### Calculated elastic constant C33 and elastic constant C13: crystals that contain bismuth

Below are elastic constant C33 and elastic constant C13 for 13 crystals that contain bismuth. The values were computed with SevenNet-0, using SevenNet.

| crystal | C33 (GPa) | C13 (GPa) |
|---|---|---|
| KBiTe2 (R-3m) | 34.6 | 18 |
| GaInBi2 (P4/mmm) | 45.9 | 39 |
| Ba4BiSb (I4mm) | 54.5 | 17 |
| AlBi3O6 (R3) | 78.2 | 55 |
| ScFeBi2O6 (R3) | 113.3 | 36 |
| GaInBi2O6 (R3) | 121.5 | 47 |
| LiBiO3 (R-3c) | 129.6 | 66 |
| Sc2RuBiO6 (R3) | 154.4 | 105 |
| LaScAlBiO6 (R3) | 169.7 | 68 |
| Sc2FeBiO6 (R3) | 188.1 | 102 |
| MgBi2O6 (P-42_1m) | 206.5 | 84 |
| CoRuBi2O6 (P4/mmm) | 313.9 | 170 |
| NbSi2BiO8 (I-4m2) | 370.6 | 139 |

The highest elastic constant C13 belongs to CoRuBi2O6, at 170 GPa. The lowest belongs to Ba4BiSb, at 17 GPa. As a tendency, elastic constant C13 is higher in crystals whose elastic constant C33 is higher. The tendency does not hold for MgBi2O6 and Sc2RuBiO6. Although the elastic constant C33 of MgBi2O6 (206.5 GPa) is higher than that of Sc2RuBiO6 (154.4 GPa), its elastic constant C13 (84 GPa) is lower than that of Sc2RuBiO6 (105 GPa). Mean elastic constant C13: 87 GPa for the 10 crystals that contain oxygen, 25 GPa for the rest. Not all of these crystals are known to be makeable. Calculations of this kind cannot show this, and some exist only on paper.